The table lists the minimum direct gaps of 7 crystals of three elements, calculated with vdW-DF in SIESTA. Before these calculations, all structures had been relaxed with r2SCAN. Mean atomic masses are obtained from the chemical formula, not from the calculations.

| crystal | structure | mean atomic mass (u) | minimum direct gap (eV) |
|---|---|---|---|
| Tl2TeI6 | Fm-3m | 144.20 | 1.547 |
| Pb4SeS3 | Pmmm | 125.49 | 0.591 |
| ZrPbN2 | P4/nmm | 81.61 | 0.861 |
| MgCdS2 | R3m | 50.21 | 2.189 |
| NbAlO4 | P2/c | 30.65 | 3.373 |
| Al4GaN5 | R-3m | 24.77 | 4.260 |
| AlBN2 | Pmc2_1 | 16.45 | 5.023 |

AlBN2 shows the largest minimum direct gap in the table, 5.023 eV, while Pb4SeS3 shows the smallest, 0.591 eV. The minimum direct gap and the mean atomic mass tend to run in opposite directions: a larger minimum direct gap usually comes with a lower mean atomic mass.

The tendency fails for Tl2TeI6 and Pb4SeS3. Although Tl2TeI6 has the larger minimum direct gap, 1.547 eV against 0.591 eV, its mean atomic mass of 144.20 u is higher than the 125.49 u of Pb4SeS3. The mean minimum direct gap is 4.219 eV for the 3 crystals that contain aluminium and 1.297 eV for all others.